# Calculated minimum direct gap, density and volume per atom for crystals that contain tin

Values of minimum direct gap, density and volume per atom were calculated for 11 crystals that contain tin using rSCAN in VASP 6.6.1 and are tabulated here. Mean atomic masses are taken from the chemical formulas, not from the calculations.

```
crystal,structure,minimum direct gap (eV),mean atomic mass (u),density (g/cm³),volume per atom (Å³)
SnPb2Se3,I4/mmm,0.152,128,7.45,28.6
Sn4Pb2Se3S3,Pm,0.692,102,6.20,27.3
Si5Sn,Cmc2_1,0.538,43,3.03,23.7
Si7Sn,Pmm2,0.561,39,3.02,21.7
Ge2SnO6,C2,3.360,40,4.53,14.7
ZrSnPb2O6,P4mm,3.013,72,8.52,14.0
Ba2SrSn3O9,P4/mmm,2.331,57,6.91,13.8
HfSnPb2O6,P4mm,3.082,81,9.72,13.8
SnO2,rutile,1.732,50,6.93,12.0
Hf2GeSnO8,Cmm2,3.219,56,8.12,11.5
TiSnO4,Pnc2,3.472,38,5.74,11.1
```

- Crystals with a higher mean atomic mass tend to have a higher density as well, though not without exception.
- Sn4Pb2Se3S3 is an exception to this: its mean atomic mass is higher than that of Hf2GeSnO8 (102 u against 56 u), yet its density is lower (6.20 g/cm³ against 8.12 g/cm³).
- With a volume per atom of 27.3 Å³, the atoms of Sn4Pb2Se3S3 occupy more space than those of Hf2GeSnO8, which need 11.5 Å³. This outweighs their larger mass and makes Sn4Pb2Se3S3 the less dense crystal.
- The density ranges from 3.02 g/cm³ for Si7Sn to 9.72 g/cm³ for HfSnPb2O6.